The table lists the distance to the site's neighbours and change in volume per atom of 12 point defects in crystals that contain potassium, calculated with MACE-MPA-0 in MACE 0.3.16.

```
crystal,crystal structure,defect,mean distance to neighbours (Å),change in volume (%)
K4ZnAs2,R-3m,"Au-doped, cell of 28 atoms",2.48,0.020
KCrS2,R-3m,"Sr-doped, cell of 28 atoms",3.02,-1.066
KNaMg2As2,Pmm2,"25% Ge, −1.5% biaxial strain in the (100) plane",2.75,1.346
KI,Immm,"12.5% Te, −2.25% biaxial strain in the (110) plane",3.49,1.366
KCl,CsCl type,"S-doped, cell of 32 atoms",3.28,1.300
KNb4O5F,P4/mmm,"N-doped, cell of 33 atoms",2.06,0.402
KPd2O3,R-3m,"Sr-doped, cell of 48 atoms",2.62,-1.234
KNaCl2,P4/mmm,"Se-doped, cell of 32 atoms",2.96,1.419
K2SiPbTe4,C2/m,25% Al,2.87,0.414
K2MgH4,I4/mmm,"Ca-doped, +3.6% biaxial strain in the (001) plane, cell of 63 atoms",2.55,-0.641
KFeTe2,C2/c,"Ni-doped, +3% biaxial strain in the (010) plane, cell of 32 atoms",2.49,-0.761
KTaO3,cubic perovskite,16.7% N,2.02,1.660
```

No clear relation between the change in volume per atom and the distance to the site's neighbours is seen in this table. The 3 crystals that contain oxygen have a mean distance to the site's neighbours of 2.23 Å, the remaining ones a mean of 2.88 Å.